### Effective hole mass, effective electron mass and formation energy of crystals of space group P2_1/c

14 crystals of space group P2_1/c. Columns: effective hole mass, effective electron mass and formation energy. Values calculated with PBE, run in VASP. Note on mean atomic mass: derived from the formula only.

| crystal | hole mass (mₑ) | electron mass (mₑ) | mean atomic mass (u) | formation energy (eV/atom) |
|---|---|---|---|---|
| Na2ZnTe2 | 0.5 | 0.171 | 73 | −0.74 |
| ZnGeN2 | 0.6 | 0.172 | 42 | −0.12 |
| ZnP2 | 0.4 | 0.274 | 42 | −0.26 |
| SnPTe3 | 1.2 | 0.351 | 106 | −0.03 |
| HfSnO4 | 1.8 | 0.367 | 60 | −2.57 |
| Rb2SrPbBr6 | 0.5 | 0.394 | 95 | −1.74 |
| LuScAl2O6 | 1.3 | 0.432 | 37 | −3.12 |
| Y2ZrCdO6 | 1.3 | 0.515 | 48 | −2.95 |
| La2Te2BrCl | 0.6 | 0.551 | 108 | −1.90 |
| TaNO | 1.2 | 0.843 | 70 | −1.93 |
| Ca2Bi2O5 | 0.9 | 0.880 | 64 | −1.98 |
| Y2ZrHgO6 | 1.6 | 1.098 | 57 | −2.81 |
| TiGeO4 | 1.8 | 1.266 | 31 | −2.29 |
| HfO2 | 2.4 | 1.451 | 70 | −3.57 |

The largest effective hole mass belongs to HfO2 (2.4 mₑ) and the smallest to ZnP2 (0.4 mₑ). Crystals with a larger effective hole mass mostly have a lower formation energy. SnPTe3 vs Rb2SrPbBr6: the effective hole mass of SnPTe3 is larger (1.2 mₑ vs 0.5 mₑ), its formation energy higher (−0.03 eV/atom vs −1.74 eV/atom). Contrary to the trend. One more deviation concerns HfSnO4 and LuScAl2O6. Of the two, HfSnO4 has the larger effective hole mass, 1.8 mₑ to 1.3 mₑ. Its formation energy (−2.57 eV/atom) is nevertheless higher than that of LuScAl2O6 (−3.12 eV/atom). Mean effective hole mass: 1.5 mₑ for the 8 crystals that contain oxygen, 0.6 mₑ for the others.